### Computed band gap and ionisation energy for a set of sheets that contain sulfur

For 16 sheets that contain sulfur, the band gap and ionisation energy were calculated with r2SCAN, using VASP 6.6.1. The results are gathered in the table below. The crystal structures were relaxed beforehand with PBE+D3(BJ), a different method from the one used for these values.

| crystal | form | band gap (eV) | ionisation energy (eV) |
|---|---|---|---|
| PtS2 | 5 layers | 0.437 | 5.43 |
| MoS2 | turned 180°, S over S | 1.655 | 5.85 |
| ZrS2 | turned 180°, S over a deeper S | 1.348 | 6.67 |
| Ti2SeS3 | single layer | 0.673 | 6.54 |
| SnS2 | turned 180°, S over S | 1.772 | 7.05 |
| TiSn2S6 | 2 layers | 0.820 | 6.71 |
| WS2 | 2 layers | 1.496 | 5.43 |
| GeS2 | 4 layers | 1.563 | 5.90 |
| ZrSnS4 | 2 layers | 0.502 | 6.88 |
| GeSnS4 | single layer | 1.252 | 6.79 |
| Hf2TiSnS8 | single layer | 0.953 | 6.66 |
| ZrHf2S6 | 2 layers | 1.401 | 6.66 |
| W5Se4S6 | single layer | 1.940 | 5.58 |
| Pt5Se8S2 | single layer | 1.539 | 5.96 |
| GaS | 4 layers | 2.069 | 6.00 |
| InS | turned 180°, S over S | 2.008 | 6.47 |

The mean ionisation energy is 6.82 eV for the 5 crystals that contain tin, and 6.04 eV for those that do not. For these crystals the ionisation energy does not follow the band gap in any clear way.